Distance to the site's neighbours and maximum gap near the Fermi level of point defects in crystals that contain tellurium

The following table gives calculated distance to the site's neighbours and maximum gap near the Fermi level for 9 point defects in crystals that contain tellurium. The calculations used PBEsol and were carried out in the unnamed plane-wave code.

```
crystal     crystal structure                                                                 defect  mean distance to neighbours (Å)  max. gap near the Fermi level (eV)
Al2CuAgTe4              I-42m                                             Zn-doped, cell of 32 atoms                            2.631                                 0.6
HgTe                   P3_221  Cl-doped, +2.25% biaxial strain in the (0001) plane, cell of 24 atoms                            2.664                                 0.3
ZnTe              zinc blende                                                               12.5% Ga                            2.732                                 0.4
WMoTe4                      –                                      Sb-doped, sheet, cell of 36 atoms                            2.762                                 1.1
AlAgSnTe4                 I-4                                             Hg-doped, cell of 35 atoms                            2.825                                 0.3
MgTe                NiAs type                                             Se-doped, cell of 48 atoms                            2.830                                 0.9
Ag2SiTe3               Cmc2_1                                             Hg-doped, cell of 36 atoms                            2.838                                 0.3
Pb2TeSe                   P-1                                             Sb-doped, cell of 32 atoms                            3.118                                 0.3
BaTe                CsCl type                                             Br-doped, cell of 32 atoms                            3.654                                 0.7
```

There is no clear connection here between maximum gap near the Fermi level and distance to the site's neighbours.